Listed below are the electron affinity, minimum direct gap, ionisation energy and mean nearest-neighbour distance of 10 sheets that contain selenium, as calculated with PBE+D3(BJ) in GPAW.

<table>
<tr><th>crystal</th><th>form</th><th>electron affinity (eV)</th><th>minimum direct gap (eV)</th><th>ionisation energy (eV)</th><th>mean nearest-neighbour distance (Å)</th></tr>
<tr><td>TiSeS</td><td>single layer</td><td>5.68</td><td>0.850</td><td>6.16</td><td>2.4558</td></tr>
<tr><td>GaSe</td><td>turned 180°, Se over Se</td><td>3.92</td><td>1.743</td><td>5.60</td><td>2.4680</td></tr>
<tr><td>ZnSe</td><td>4 layers</td><td>3.87</td><td>1.791</td><td>5.66</td><td>2.5144</td></tr>
<tr><td>MoSe2</td><td>parallel, Se over Se</td><td>3.89</td><td>1.524</td><td>5.27</td><td>2.5276</td></tr>
<tr><td>WTeSe</td><td>4 layers</td><td>3.45</td><td>1.397</td><td>4.07</td><td>2.6025</td></tr>
<tr><td>InSe</td><td>parallel, Se over a hollow</td><td>4.55</td><td>1.151</td><td>5.63</td><td>2.6559</td></tr>
<tr><td>In6Te2Se3S</td><td>2 layers</td><td>4.42</td><td>1.102</td><td>5.40</td><td>2.6608</td></tr>
<tr><td>ZrSn3Se8</td><td>2 layers</td><td>5.69</td><td>0.330</td><td>5.98</td><td>2.6961</td></tr>
<tr><td>SnSe2</td><td>single layer</td><td>5.18</td><td>1.131</td><td>5.96</td><td>2.7237</td></tr>
<tr><td>Bi4Te3Se3</td><td>2 layers</td><td>4.70</td><td>0.554</td><td>5.23</td><td>2.9602</td></tr>
</table>

On the whole, electron affinity follows ionisation energy: where the ionisation energy is higher, the electron affinity tends to be larger. Not every pair follows this. ZnSe has a higher ionisation energy than Bi4Te3Se3, 5.66 eV against 5.23 eV, yet its electron affinity is smaller: 3.87 eV against 4.70 eV. The highest ionisation energy in the table belongs to TiSeS, at 6.16 eV, and the lowest to WTeSe, at 4.07 eV.